Listed here are 8 crystals of space group R-3m that contain oxygen together with their formation energy, band gap on the k-point mesh and net spin moment per atom, which were computed with PBE+U using VASP 6.6.1. Gaps under 0.1 eV are given as zero. The mean atomic mass needs no calculation of the crystal and is obtained from the formula alone.

| crystal | formation energy (eV/atom) | mean atomic mass (u) | gap on the k-point mesh (eV) | net moment per atom (μB) |
|---|---|---|---|---|
| Rb2MnSe2O6 | -1.761 | 43.6 | 3.8 | 0.00 |
| Li3TiFe3O8 | -2.236 | 24.3 | 2.1 | 0.33 |
| Nb4Co3O12F2 | -2.419 | 37.1 | 1.9 | 0.14 |
| Mg3MnCo3O8 | -2.136 | 28.8 | 1.8 | 0.40 |
| Sr2VTeO6 | -2.416 | 45.0 | 0.3 | 0.00 |
| Zn2Co3NiO8 | -1.454 | 35.3 | 0.0 | 0.07 |
| Li3Co3RuO8 | -1.626 | 28.4 | 0.0 | 0.13 |
| Ba4CrRe2O12 | -2.740 | 61.4 | 0.0 | 0.10 |

- In general, a higher mean atomic mass goes along with a smaller net spin moment per atom in this set.
- This is not without exceptions. Ba4CrRe2O12, whose mean atomic mass of 61.4 u is higher than that of Rb2MnSe2O6 (43.6 u), has a net spin moment per atom of 0.10 μB, which is larger than the 0.00 μB of Rb2MnSe2O6.
- Mg3MnCo3O8 and Li3Co3RuO8 nearly match in mean atomic mass, at 28.8 u and 28.4 u, but not in net spin moment per atom, where they give 0.40 μB and 0.13 μB.